## Films that contain gallium: electron affinity and minimum direct gap

The table lists the electron affinity and minimum direct gap of 13 films that contain gallium, calculated with PBEsol in GPAW. The crystal structures were relaxed beforehand with r2SCAN, a different method from the one used for these values.

| crystal | crystal structure | film | electron affinity (eV) | minimum direct gap (eV) |
|---|---|---|---|---|
| GaBP2(11-20) | R3m | 7.1 Å | 4.5 | 1.05 |
| AlGa2Sb2As(11-20) | P3m1 | 4.2 Å | 3.6 | 1.61 |
| GaIn3P4(010) | Cm | 6.1 Å | 4.3 | 1.26 |
| GaInSbP(11-20) | P3m1 | 8.4 Å | 3.8 | 1.05 |
| Al2GaAsP2(010) | Imm2 | 7.8 Å | 4.2 | 1.68 |
| GaIn2SbAs2(010) | Cm | 4.3 Å | 3.6 | 1.55 |
| AlGa4P5(100) | Imm2 | 5.8 Å | 5.1 | 0.72 |
| Ga4Sb3As(010) | Cm | 8.5 Å | 3.8 | 1.02 |
| AlGa3As3P(010) | Cm | 4.0 Å | 3.6 | 2.02 |
| Al3Ga2P5(010) | Cm | 5.8 Å | 5.1 | 0.59 |
| Ga2AsN(11-20) | P3m1 | 7.1 Å | 4.3 | 0.68 |
| Al2Ga2AsP3(010) | Cm | 5.9 Å | 5.0 | 0.42 |
| Ga2In2SbAs3(010) | Cm | 8.4 Å | 3.8 | 0.99 |

On the whole, the electron affinity is smaller where the minimum direct gap is larger. Against this tendency, GaIn3P4(010) has a larger minimum direct gap than Ga2In2SbAs3(010) (1.26 eV against 0.99 eV) and still a larger electron affinity (4.3 eV against 3.8 eV). For the minimum direct gap, the extremes are AlGa3As3P(010) at 2.02 eV and Al2Ga2AsP3(010) at 0.42 eV.